## Table of distance to the site's neighbours and change in volume per atom for point defects in crystals that contain indium

This table covers 6 point defects in crystals that contain indium. For each crystal it gives the distance to the site's neighbours and change in volume per atom. The values come from calculations with PBEsol, run in Quantum ESPRESSO.

```
crystal      crystal structure                      defect  mean distance to neighbours (Å)  change in volume (%)
GaInCu2Se4                 I-4  Mg-doped, cell of 32 atoms                            2.570                  2.70
GaInO3                     R3c   W-doped, cell of 40 atoms                            2.059                  0.64
InAlN2                    P3m1                      25% Si                            1.908                 −0.26
AlIn3As4                 P-43m  Cd-doped, cell of 32 atoms                            2.609                 −0.26
Ga3In2Sb4As                 Cm                    16.7% Ge                            2.623                 −0.39
Nb4InC3               P6_3/mmc                      25% Zn                            2.982                 −1.21
```

The largest distance to the site's neighbours belongs to Nb4InC3 with 25% Zn. The smallest distance to the site's neighbours belongs to InAlN2 with 25% Si. Where the distance to the site's neighbours is larger, the change in volume per atom is usually smaller. Compare Mg-doped GaInCu2Se4 with InAlN2 with 25% Si. The distance to the site's neighbours is larger for Mg-doped GaInCu2Se4 (2.570 Å against 1.908 Å). The change in volume per atom is larger for Mg-doped GaInCu2Se4 (2.70 % against −0.26 %). This runs against the tendency.